Calculated outward shift of the neighbours, maximum shift of a host atom and defect formation energy of point defects in crystals that contain zirconium

This table lists the outward shift of the neighbours, maximum shift of a host atom and defect formation energy of 8 point defects in crystals that contain zirconium, calculated with PBE in CP2K.

| crystal | crystal structure | defect | mean outward shift of neighbours (Å) | max. shift of a host atom (Å) | defect formation energy (eV) |
|---|---|---|---|---|---|
| ZrPtSi | Pnma | Pt vacancy, cell of 23 atoms | −0.087 | 0.1 | 3.096 |
| Zr2HfTiO8 | I-4 | Hf-on-Zr antisite (4-fold site), cell of 24 atoms | −0.026 | 0.0 | −0.527 |
| ZrHfO4 | P-4m2 | Zr vacancy, cell of 23 atoms | 0.059 | 0.4 | 15.829 |
| ZrTi2Pb3O9 | Pmm2 | Pb vacancy (site 2 of 2), cell of 29 atoms | 0.164 | 0.6 | 3.969 |
| ZrHf3O8 | I-42m | O vacancy (next to 2 Hf), cell of 23 atoms | −0.075 | 0.1 | 6.152 |
| ZrTiPb2O6 | Imm2 | Ti-on-Zr antisite, cell of 40 atoms | −0.083 | 0.1 | 0.855 |
| ZrHfSe4 | I-4m2 | Hf vacancy, cell of 29 atoms | 0.047 | 0.1 | 5.546 |
| ZrHfGe2O8 | I-4m2 | Zr-on-Ge antisite (site 2 of 2), cell of 36 atoms | 0.145 | 0.2 | −3.407 |

Crystals with a larger outward shift of the neighbours tend to have a larger maximum shift of a host atom as well. Compare the Hf-on-Zr antisite in Zr2HfTiO8 with the Pt vacancy in ZrPtSi. Although the outward shift of the neighbours of the Hf-on-Zr antisite in Zr2HfTiO8 is larger (−0.026 Å against −0.087 Å), its maximum shift of a host atom is smaller, at 0.0 Å against 0.1 Å. The outward shift of the neighbours ranges from −0.087 Å for the Pt vacancy in ZrPtSi up to 0.164 Å for the Pb vacancy in ZrTi2Pb3O9. The defects are neutral, and their energies are for atoms exchanged with the pure elements.